Lattice parameter b, density and maximum zone-centre phonon frequency without LO shift of crystals of space group P2_1/m

The table lists lattice parameter b, density and maximum zone-centre phonon frequency without LO shift for 6 crystals of space group P2_1/m, calculated at the PET-MAD-S 1.6+D3(BJ) level with UPET.

| crystal | b (Å) | density (g/cm³) | max. phonon at Γ, no LO shift (cm⁻¹) |
|---|---|---|---|
| NaHS | 4.3478 | 1.9 | 2620.38 |
| V2O5 | 3.5401 | 3.9 | 1057.17 |
| HfTiN2Cl2 | 3.3694 | 5.0 | 746.43 |
| Mo2TeSe2S | 3.3200 | 6.6 | 388.07 |
| Sb2SeSI2 | 4.1156 | 5.4 | 316.01 |
| W2TeSe3 | 3.3514 | 9.2 | 295.57 |

The maximum zone-centre phonon frequency without LO shift ranges from 295.57 cm⁻¹ for W2TeSe3 to 2620.38 cm⁻¹ for NaHS. Where the density is higher, the maximum zone-centre phonon frequency without LO shift is usually lower. An exception is Mo2TeSe2S: its density is higher than that of Sb2SeSI2 (6.6 g/cm³ against 5.4 g/cm³), yet its maximum zone-centre phonon frequency without LO shift is higher (388.07 cm⁻¹ against 316.01 cm⁻¹). The mean maximum zone-centre phonon frequency without LO shift is 333.22 cm⁻¹ for the 3 crystals that contain selenium and 1474.66 cm⁻¹ for all others.